### Table of volume per atom and band gap for crystals of space group P2_1 that contain oxygen

For 9 crystals of space group P2_1 that contain oxygen, the volume per atom and band gap were calculated with PBEsol using VASP 6.6.1. The results are collected in the following table.

```
crystal  volume per atom (Å³)  band gap (eV)
SnO2                     21.7           2.07
AlPO4                    15.9           5.54
ZnI2O6                   14.2           2.91
LaNbO4                   12.9           3.31
LuNbO4                   11.3           2.64
TiVO4                    11.0           0.00
ZrMoO4                   10.9           0.00
NbVO4                    10.8           0.00
HfWO4                    10.8           0.00
```

The band gap and the volume per atom show a broad tendency to go together. Crystals with a larger band gap mostly also have a larger volume per atom. Against this tendency, LaNbO4 has a larger band gap than SnO2 (3.31 eV and 2.07 eV) but a smaller volume per atom (12.9 Å³ and 21.7 Å³).